# Formation energy, band gap and mean nearest-neighbour distance of crystals that contain gallium

This table gives calculated formation energy, band gap and mean nearest-neighbour distance of 16 crystals that contain gallium. The calculations were done with PBEsol in Quantum ESPRESSO 7.5.

```
crystal              formation energy (eV/atom)  band gap (eV)  mean nearest-neighbour distance (Å)
ZnAl2Ga2CdO8 (Imm2)                     -2.1781          2.529                               1.9512
Ga8GeSnO16 (P-1)                        -1.8813          2.177                               1.8709
YGaCu2O4 (P-3m1)                        -1.7816          0.605                               1.8987
Al4GaIn2BN8 (Cm)                        -0.7845          1.909                               1.8264
Al2Ga3InN6 (Pm)                         -0.7568          1.444                               1.9248
Sc2Ga3InN6 (P-3m1)                      -0.7355          1.407                               2.1698
Al4GaInP6 (P3m1)                        -0.4720          1.047                               2.3728
Ga2HgTe4 (I-4)                          -0.2534          0.695                               2.6623
Ga3In2As5 (R3m)                         -0.2391          0.000                               2.4972
CaGa2 (R-3m)                            -0.2211          0.000                               2.7790
Ga6Sb3AsP2 (P3m1)                       -0.1848          0.000                               2.4721
GaCo6PdN2 (P4/mmm)                      -0.1441          0.000                               2.0008
AlGaBiP (P3m1)                          -0.1054          0.000                               2.4630
AlGaIn4Sb6 (P3m1)                       -0.0611          0.000                               2.7439
Ga5InSb5N (Pmm2)                         0.0576          0.000                               2.5229
GaIn2N3 (Immm)                           0.0896          0.319                               2.2043
```

At 2.7790 Å, the mean nearest-neighbour distance of CaGa2 is the largest in the table. At 1.8264 Å, that of Al4GaIn2BN8 is the smallest. Band gap and mean nearest-neighbour distance mostly change in opposite directions, with larger band gaps going along with smaller mean nearest-neighbour distances. The trend does not always hold. Ga2HgTe4 has a larger band gap than GaCo6PdN2 (0.695 eV against 0.000 eV), yet its mean nearest-neighbour distance is larger: 2.6623 Å compared with 2.0008 Å. Sc2Ga3InN6 and YGaCu2O4 also run against the trend. The band gap of Sc2Ga3InN6 is larger (1.407 eV against 0.605 eV), but the mean nearest-neighbour distance of Sc2Ga3InN6, 2.1698 Å, is larger than the 1.8987 Å found for YGaCu2O4.